## Crystals of four elements compared by band gap, effective electron mass and effective hole mass

This table gathers the band gap, effective electron mass and effective hole mass of 8 crystals of four elements, all computed at the r2SCAN+D3(BJ) level with VASP 6.6.1. Before these calculations, the structures were relaxed with a different method, PBEsol.

```
crystal      structure  band gap (eV)  electron mass (mₑ)  hole mass (mₑ)
Bi2SeCl2O        P-4m2          1.171                0.29           0.659
Al2Ga2InAs5      I-4m2          1.115                0.09           0.176
Si2GeSnO8         Immm          3.228                0.33           1.341
MgCd5Se4S2        P3m1          1.353                0.14           0.407
Cs2SnPbCl6      P4/mmm          1.379                0.22           0.133
Mg2SiGeO6           R3          5.471                0.42           2.241
Al2GaSb2As        Imm2          0.852                0.17           0.167
Cs2LiGaCl6        R-3m          3.725                0.87           1.605
```

Of all the entries, Mg2SiGeO6 shows the largest band gap and Al2GaSb2As the smallest: 5.471 eV against 0.852 eV. A larger effective electron mass usually goes along with a larger band gap, although the pattern is not strict. One departure from the rule concerns Bi2SeCl2O and MgCd5Se4S2. Although Bi2SeCl2O has the larger effective electron mass (0.29 mₑ, compared with 0.14 mₑ), its band gap of 1.171 eV is smaller than the 1.353 eV of MgCd5Se4S2. Averaged over the 3 crystals that contain oxygen, the band gap is 3.290 eV. For the remainder, the average is 1.685 eV.